**Net spin moments per atom of crystals that contain aluminium**

For 13 crystals that contain aluminium, the following table gives the net spin moments per atom as calculated with revPBE in GPAW. Before these calculations, all structures were relaxed with PBEsol. The mean atomic mass is fixed by the formula, so it is not a calculated result like the rest.

\begin{tabular}{lrr}
\hline
crystal & mean atomic mass (u) & net moment per atom (μB) \\
\hline
CrAl2N3 (Pmmn) & 24.7 & 0.434 \\
AlCoO3 (cubic perovskite) & 26.8 & 0.134 \\
AlFe3O6 (R3) & 29.1 & 0.500 \\
Al3Co (P-6m2) & 35.0 & 0.097 \\
TiAl2BiO6 (R3) & 40.7 & 0.100 \\
AlFe (CsCl type) & 41.4 & 0.346 \\
MnAl4Co2Ni (Pmmm) & 42.4 & 0.108 \\
MnAl4Co2Ni (Cmmm) & 42.4 & 0.105 \\
La2AlFeO6 (C2/m) & 45.7 & 0.500 \\
AlCoNi (P3m1) & 48.2 & 0.000 \\
AlCo3Cu4 (P3m1) & 57.2 & 0.590 \\
Mg2Mn3AlSe8 (R-3m) & 62.3 & 0.855 \\
NbCr2AlSe6 (R3) & 69.8 & 0.404 \\
\hline
\end{tabular}

The net spin moment per atom does not follow the mean atomic mass in any obvious way across this set of crystals. No crystal here goes above the net spin moment per atom of Mg2Mn3AlSe8, which is 0.855 μB, or below that of AlCoNi, which is 0.000 μB.